# Table: band gap, Poisson's ratio and bulk modulus of crystals that contain zinc

The table below gives the band gap, Poisson's ratio and bulk modulus of 6 crystals that contain zinc, all calculated with r2SCAN in GPAW.

```
crystal,structure,band gap (eV),Poisson's ratio,bulk modulus (GPa)
HgZnTe2,P3m1,0.48,0.3183,43
Li2ZnGe,F-43m,0.27,0.1674,54
ZnCd2Se3,P3m1,1.11,0.3499,55
ZnGeAs2,P-4m2,0.00,0.2547,71
ZnInCdCuS4,I-4,0.89,0.3387,71
LuZn,CsCl type,0.00,0.2467,76
```

On the whole, crystals with a higher Poisson's ratio also have a larger band gap, though not without exceptions. Take ZnGeAs2 and Li2ZnGe, which do not fit: the Poisson's ratio of ZnGeAs2 is higher (0.2547, against 0.1674 for Li2ZnGe), whilst its band gap is smaller (0.00 eV, against 0.27 eV).